Calculated ionisation energy, electron affinity and band gap for films that contain oxygen

For 15 films that contain oxygen the calculated ionisation energy, electron affinity and band gap are given below. The calculations used PBEsol+D3(BJ) and were run in SIESTA 5.4.2. The crystal structures had been relaxed with PBE before these calculations.

```
crystal           crystal structure    film  ionisation energy (eV)  electron affinity (eV)  band gap (eV)
SiGeO4(100)                    Cmmm  12.3 Å                   8.032                    5.77           2.27
SnSiO4(100)                 P-42_1m   6.8 Å                   7.576                    5.78           1.79
GeSnO4(100)                  Pmn2_1   6.2 Å                   7.457                    6.35           1.11
GaInO3(100)                    C2/m  12.9 Å                   6.663                    5.17           1.49
AlInHgO4(11-20)                 R3m   5.0 Å                   6.613                    4.97           1.64
MgBe3O4(010)                     Cm   5.7 Å                   6.153                    1.75           4.40
AlInCdO4(11-20)                 R3m   6.7 Å                   6.020                    4.84           1.18
MgZn2CdO4(11-20)               P3m1   8.4 Å                   5.765                    4.41           1.35
MgZn3O4(11-20)                 P3m1   4.9 Å                   5.759                    3.75           2.01
Al2O3(0001)                    R-3c   4.4 Å                   5.738                    2.23           3.51
LiAlO2(11-20)                  R-3m   7.1 Å                   5.735                    2.45           3.29
MgPbO2(100)                  P4/nmm   6.4 Å                   5.409                    3.31           2.10
Zn3GeO4(11-20)                  R3m   6.8 Å                   5.264                    4.38           0.88
Mg2ZnO3(010)                   Immm   8.5 Å                   4.934                    2.38           2.55
LaSO(110)                      Cmce  10.9 Å                   3.481                    1.70           1.78
```

In most pairs of crystals, the one with the higher ionisation energy also has the larger electron affinity. The tendency does not hold for MgBe3O4(010) and Zn3GeO4(11-20). Although MgBe3O4(010) has the higher ionisation energy, 6.153 eV compared with 5.264 eV, its electron affinity of 1.75 eV is smaller than the 4.38 eV of Zn3GeO4(11-20). Of all entries, SiGeO4(100) shows the highest ionisation energy (8.032 eV) and LaSO(110) the lowest (3.481 eV). The mean ionisation energy is 6.918 eV for the 3 crystals that contain germanium and 5.821 eV for the rest.